### Work function and maximum atomic spin moment of films with (0001) faces that contain nickel, as calculated

Let's start with the table. It holds the work function and maximum atomic spin moment of 10 films with (0001) faces that contain nickel, all computed with PBE in Quantum ESPRESSO 7.5.

| crystal | crystal structure | film | work function (eV) | max. spin moment of an atom (μB) |
|---|---|---|---|---|
| Fe2Ni2Ru(0001) | – | 8 Å, Ru at the surface | 4.01 | 2.8 |
| Fe3Ni2(0001) | – | 8 Å, Fe at the surface | 3.84 | 3.0 |
| Fe3CoNi(0001) | – | 8 Å, Ni at the surface | 4.37 | 2.8 |
| Fe2Ni9Pt(0001) | P-3m1 | 6.2 Å | 5.07 | 3.1 |
| NiRhIr(0001) | – | 13 Å, Rh at the surface | 5.20 | 0.7 |
| NiPdIr(0001) | – | 13 Å, Pd at the surface | 5.10 | 0.5 |
| NiIr2(0001) | – | 13 Å, Ir at the surface | 5.52 | 0.5 |
| Fe2Ni2W(0001) | – | 8 Å, W at the surface | 3.73 | 2.5 |
| Mg3Ni2O5(0001) | – | 11 Å, Ni at the surface | 4.78 | 1.5 |
| Ni(0001) | hcp | 12.3 Å | 5.07 | 0.7 |

If you scan the work function column, the top value belongs to NiIr2(0001) with 5.52 eV and the bottom value to Fe2Ni2W(0001) with 3.73 eV. If you sort by work function, the maximum atomic spin moment tends to drop as you go along. It is a tendency, not a strict rule. Not every pair fits. For Fe2Ni9Pt(0001) the work function is 5.07 eV and for Fe2Ni2W(0001) it is 3.73 eV, so Fe2Ni9Pt(0001) is ahead there. Its maximum atomic spin moment, however, is larger: 3.1 μB for Fe2Ni9Pt(0001), 2.5 μB for Fe2Ni2W(0001). For Fe2Ni9Pt(0001) and NiPdIr(0001) the work function is almost equal, 5.07 eV versus 5.10 eV. The maximum atomic spin moment is not: 3.1 μB versus 0.5 μB.